### Shear moduli of crystals of four elements

For 10 crystals of four elements, the shear moduli were calculated with PET-OMat-S. The program used was UPET 0.3.1. The table below shows the results. The mean atomic mass follows from the chemical formula alone, so it is not a calculated result.

| crystal | mean atomic mass (u) | shear modulus (GPa) |
|---|---|---|
| FeCoNi6B4 (Amm2) | 42.5 | 99 |
| LiFe6Si2Ge2 (R3m) | 49.4 | 65 |
| NbAl2Co8W (P3m1) | 66.8 | 63 |
| Sc2ZrAs2Se2 (Pmmm) | 69.8 | 40 |
| AlGaInAs3 (Pm) | 72.7 | 33 |
| Al2GaIn3As6 (Pm) | 76.5 | 30 |
| Zr2HfTaFe8 (P3m1) | 82.4 | 62 |
| SrGa2CdPd (P4/nmm) | 89.2 | 18 |
| AlInTlAs3 (Cm) | 95.2 | 26 |
| Pd4Ge2SnPb (P2_1) | 112.1 | 33 |

The highest shear modulus in the table belongs to FeCoNi6B4 (99 GPa), and the lowest to SrGa2CdPd (18 GPa). When the crystals are compared by shear modulus, those with a higher shear modulus mostly have a lower mean atomic mass. The tendency does not hold for Zr2HfTaFe8 and AlGaInAs3. For Zr2HfTaFe8, the shear modulus is 62 GPa and the mean atomic mass is 82.4 u. For AlGaInAs3, they are 33 GPa and 72.7 u. So Zr2HfTaFe8 has the higher shear modulus but the higher mean atomic mass.